The table below lists ionisation energy, electron affinity and minimum direct gap for 6 films that contain barium, all calculated with HISS in the unnamed plane-wave code. Before these calculations, the structures were relaxed with a different method, HSE06.

```
crystal	crystal structure	film	ionisation energy (eV)	electron affinity (eV)	minimum direct gap (eV)
BaMoO4(001)	I4_1/a	6.3 Å	8.568	2.2	6.42
Ba3MoO6(010)	C2/m	6.0 Å	5.603	1.5	4.14
BaTiS4(001)	C2/c	5.6 Å	6.060	3.0	3.03
Ba2HfSe4(100)	I4/mmm	10.2 Å	5.248	3.0	2.54
Ba3ZnN2O(110)	P4/mmm	14.4 Å	3.031	1.5	1.57
Ba2ZnAsN(010)	P2_1/m	6.2 Å	3.351	2.5	0.95
```

For minimum direct gap, the range runs from 0.95 eV for Ba2ZnAsN(010) up to 6.42 eV for BaMoO4(001). Sorting by minimum direct gap mostly sorts by ionisation energy as well: crystals with a larger minimum direct gap generally show a higher ionisation energy. Ba3MoO6(010) goes against this: its minimum direct gap is larger than that of BaTiS4(001) (4.14 eV against 3.03 eV), yet its ionisation energy is lower (5.603 eV against 6.060 eV). Averaged over the 3 crystals that contain oxygen, the minimum direct gap is 4.04 eV. The others average 2.17 eV.